# Results for point defects in crystals that contain molybdenum: density of states near the Fermi level and distance to the site's neighbours

The density of states near the Fermi level and distance to the site's neighbours of 13 point defects in crystals that contain molybdenum were computed in VASP at the rev-vdW-DF2 level and are listed here.

```
crystal     crystal structure                      defect  DOS within 0.4 eV of the Fermi level (states/eV per atom)  mean distance to neighbours (Å)
TaMo3Se8                P-6m2                    12.5% Bi                                                       0.36                            2.989
Mo2Te3Se                   Pm                    16.7% Bi                                                       0.46                            2.872
MoTe2                  P2_1/m                    6.25% Bi                                                       0.38                            2.848
TaMoS4                  P-6m2                      25% As                                                       0.28                            2.794
MoTeSe                     Pm                      25% Sb                                                       0.46                            2.768
TiMoTe4                 P-6m2   V-doped, cell of 24 atoms                                                       0.59                            2.709
Nb2WMoS8                 Pmm2                    12.5% Bi                                                       0.41                            2.701
TaWMo2Se8               P-6m2  Hf-doped, cell of 36 atoms                                                       0.37                            2.640
W3MoTe4Se4                 Pm                      25% Br                                                       0.30                            2.620
TiWMoS6                  P3m1                    16.7% As                                                       0.50                            2.602
WMo3Te8                    Pm  Se-doped, cell of 24 atoms                                                       0.35                            2.541
NbMoSe2S2               P-6m2   V-doped, cell of 24 atoms                                                       0.61                            2.494
TiMo3S8                 P-6m2                    8.33% Nb                                                       0.23                            2.447
```

Across the table, the density of states near the Fermi level says little about the distance to the site's neighbours. The density of states near the Fermi level ranges from 0.23 states/eV per atom for TiMo3S8 with 8.33% Nb to 0.61 states/eV per atom for V-doped NbMoSe2S2.